## Crystals of two elements: calculated formation energies

Table 1 gives calculated values of formation energies for 9 crystals of two elements. The calculations used PBEsol and were run in GPAW. The column of mean atomic masses is derived from the formulas, not from the calculations.

| crystal | structure | mean atomic mass (u) | formation energy (eV/atom) |
|---|---|---|---|
| ZnTl3 | Imm2 | 169.6 | 0.123 |
| Hf4Tl3 | P6/mmm | 189.6 | 0.056 |
| Si7Ge5 | Pmm2 | 46.6 | 0.023 |
| BAs | wurtzite | 42.9 | -0.021 |
| IrSi | wurtzite | 110.2 | -0.023 |
| KZn13 | Fm-3c | 63.5 | -0.068 |
| Ni4B3 | C2/c | 38.2 | -0.329 |
| Ta5N6 | P6_3/mcm | 89.9 | -1.299 |
| Nb2O5 | P2/m | 38.0 | -2.715 |

The data show a tendency for the formation energy and the mean atomic mass to move together. A crystal with a higher formation energy mostly has a higher mean atomic mass. BAs runs against this tendency when compared with Ta5N6. Its formation energy is higher, with -0.021 eV/atom as opposed to -1.299 eV/atom. Its mean atomic mass, however, is lower, with 42.9 u as opposed to 89.9 u. The tendency also fails for Si7Ge5 and IrSi. Of the two, Si7Ge5 has the higher formation energy, at 0.023 eV/atom, while IrSi has -0.023 eV/atom. The mean atomic mass of Si7Ge5, at 46.6 u, is lower than that of IrSi, at 110.2 u. The formation energy ranges from -2.715 eV/atom for Nb2O5 to 0.123 eV/atom for ZnTl3.